# Crystals of space group P3m1, calculated minimum optical phonon frequency and elastic constant C12

The table below lists the minimum optical phonon frequency and elastic constant C12 of 6 crystals of space group P3m1, all calculated with LDA in CP2K.

| crystal | min. optical phonon at Γ (cm⁻¹) | C12 (GPa) |
|---|---|---|
| TiSnSe4 | 20.2 | 31.6 |
| Ga4Te2SeS | 11.7 | 26.6 |
| LaAlAsP | 27.4 | 33.3 |
| PTeI | 91.2 | 21.8 |
| Ti2Se3S | 36.7 | 31.9 |
| Al2BiAs | 30.4 | 41.0 |

In this table there is no clear relation between minimum optical phonon frequency and elastic constant C12. Of the crystals listed, PTeI has the highest minimum optical phonon frequency, at 91.2 cm⁻¹, whilst Ga4Te2SeS has the lowest, at 11.7 cm⁻¹. Splitting the table, the 3 crystals that contain selenium average 22.9 cm⁻¹ in minimum optical phonon frequency, and the rest average 49.7 cm⁻¹.